Computed effective electron mass and mean nearest-neighbour distance of sheets that contain tellurium

Below are effective electron mass and mean nearest-neighbour distance for 13 sheets that contain tellurium. Every value comes from PBE+D3(BJ) calculations done in VASP.

```
crystal               form  electron mass (mₑ)  mean nearest-neighbour distance (Å)
Sb2Te2O       single layer                0.78                                2.496
WTeS              3 layers                0.69                                2.524
MoTeSe            3 layers                0.57                                2.599
WTeSe             3 layers                0.51                                2.606
Hf3TeS5       single layer                0.39                                2.562
ScSbTe3       single layer                0.28                                2.925
In2TeSe           2 layers                0.14                                2.755
BiSb3Te3Se3       2 layers                0.12                                2.880
Bi2Sb2Te4SeS  single layer                0.11                                2.932
Bi3SbTe5Se    single layer                0.10                                3.005
BiSbTe2Se         2 layers                0.08                                2.990
Bi2Te3            2 layers                0.08                                3.098
As2Te3            3 layers                0.07                                2.744
```

Range of mean nearest-neighbour distance: from 2.496 Å for Sb2Te2O up to 3.098 Å for Bi2Te3. Crystals with a larger effective electron mass tend to have a smaller mean nearest-neighbour distance, though not in every case. Not every pair follows the tendency. The effective electron mass of Bi2Sb2Te4SeS is larger than that of As2Te3 (0.11 mₑ versus 0.07 mₑ), while its mean nearest-neighbour distance of 2.932 Å is larger than the 2.744 Å of As2Te3.